Band gap and formation energy across a set of crystals that contain tellurium

This section collects the band gap and formation energy of 13 crystals that contain tellurium. Every value was obtained from r2SCAN calculations carried out in GPAW.

| crystal | structure | band gap (eV) | formation energy (eV/atom) |
|---|---|---|---|
| Ge4TeSeS2 | I-4m2 | 0.00 | -0.07 |
| SnPbTe2 | P4/mmm | 0.19 | -0.37 |
| Pb2Sb2Te3S2 | Cm | 0.32 | -0.28 |
| TlCuTe2 | I-42d | 0.00 | -0.19 |
| Al2CuAgTe4 | Ama2 | 0.00 | -0.37 |
| Bi2SbAs5Te6 | Pm | 0.00 | -0.02 |
| Ge2Sn4Te3Se3 | P2/m | 0.00 | -0.20 |
| Pb4TeSeS2 | Pmmm | 0.38 | -0.59 |
| ZnCdHgTe3 | Cm | 0.73 | -0.45 |
| Zn5HgTe6 | P3m1 | 0.97 | -0.50 |
| K2Te | antifluorite | 2.60 | -1.22 |
| Zn2Cd3Te5 | Imm2 | 1.29 | -0.56 |
| ZnIn2Te3Se | Cm | 1.01 | -0.56 |

The formation energy ranges from -1.22 eV/atom for K2Te to -0.02 eV/atom for Bi2SbAs5Te6. The formation energy and the band gap broadly move in opposite directions. Where the formation energy is higher, the band gap is usually smaller. Comparing Zn5HgTe6 with Pb4TeSeS2 shows a departure from the tendency: Zn5HgTe6 has the higher formation energy (-0.50 eV/atom versus -0.59 eV/atom) but the larger band gap (0.97 eV versus 0.38 eV).